Below are the longitudinal speed of sound and Young's modulus of 19 crystals that contain mercury. They were calculated with LAMMPS 22 Jul 2025, using Stillinger-Weber.

| crystal | longitudinal speed of sound (km/s) | Young's modulus (GPa) |
|---|---|---|
| Hg5Te4S (Imm2) | 2.866 | 41 |
| CdHg4Te5 (I-4m2) | 2.871 | 41 |
| Hg5Te3Se2 (Cm) | 2.860 | 43 |
| Zn3Hg3Te4Se2 (P3m1) | 3.154 | 44 |
| Zn2CdHg3Te6 (P3m1) | 3.141 | 46 |
| Hg6TeSe4S (P3m1) | 3.024 | 48 |
| Hg5TeSe3S (Imm2) | 3.034 | 48 |
| Cd3Hg3Te4Se2 (P3m1) | 3.189 | 51 |
| Cd3HgTe3S (Cm) | 3.444 | 55 |
| Hg2SeS (Pmn2_1) | 3.314 | 57 |
| ZnHg2S3 (I-4m2) | 3.927 | 59 |
| Hg5SeS4 (Cm) | 3.492 | 62 |
| Zn3CdHg2S6 (P1) | 4.309 | 67 |
| ZnCd2HgSe4 (P3m1) | 3.811 | 69 |
| Zn3HgSe4 (Cm) | 4.098 | 72 |
| ZnCd3HgSe5 (Cm) | 3.877 | 72 |
| Cd4HgSe5 (P6_3mc) | 3.817 | 72 |
| Cd2HgSeS2 (P3m1) | 4.085 | 82 |
| Zn2Cd2HgS5 (R3m) | 4.885 | 92 |

Of the entries, 9 contain tellurium. Their mean Young's modulus was 46 GPa, compared with 70 GPa for the others. As a tendency, the longitudinal speed of sound was higher for crystals with a higher Young's modulus. ZnCd2HgSe4 and ZnHg2S3 did not follow this tendency. ZnCd2HgSe4 had the higher Young's modulus of the two (69 GPa against 59 GPa), but its longitudinal speed of sound of 3.811 km/s was lower than the 3.927 km/s of ZnHg2S3.